### Crystals with the rock-salt structure, calculated density and lattice parameter a

The table lists the density and lattice parameter a of 10 crystals with the rock-salt structure, calculated with PBE in VASP. The mean atomic mass is not calculated but follows from the formula.

| crystal | density (g/cm³) | a (Å) | mean atomic mass (u) |
|---|---|---|---|
| KLu | 3.93 | 7.127 | 107.03 |
| BaS | 4.18 | 6.457 | 84.70 |
| LaP | 5.09 | 6.052 | 84.94 |
| NaLu | 5.17 | 6.335 | 98.98 |
| LaB | 5.48 | 5.661 | 74.86 |
| LiLu | 5.93 | 5.885 | 90.95 |
| SmNb | 7.59 | 5.971 | 121.63 |
| NdMo | 7.78 | 5.897 | 120.09 |
| BeOs | 14.34 | 4.519 | 99.62 |
| TaH | 15.05 | 4.314 | 90.98 |

The density mostly falls as the lattice parameter a rises, being lower in crystals whose lattice parameter a is larger. SmNb is an exception: its lattice parameter a is larger than that of LaB (5.971 Å against 5.661 Å), yet its density is higher (7.59 g/cm³ against 5.48 g/cm³).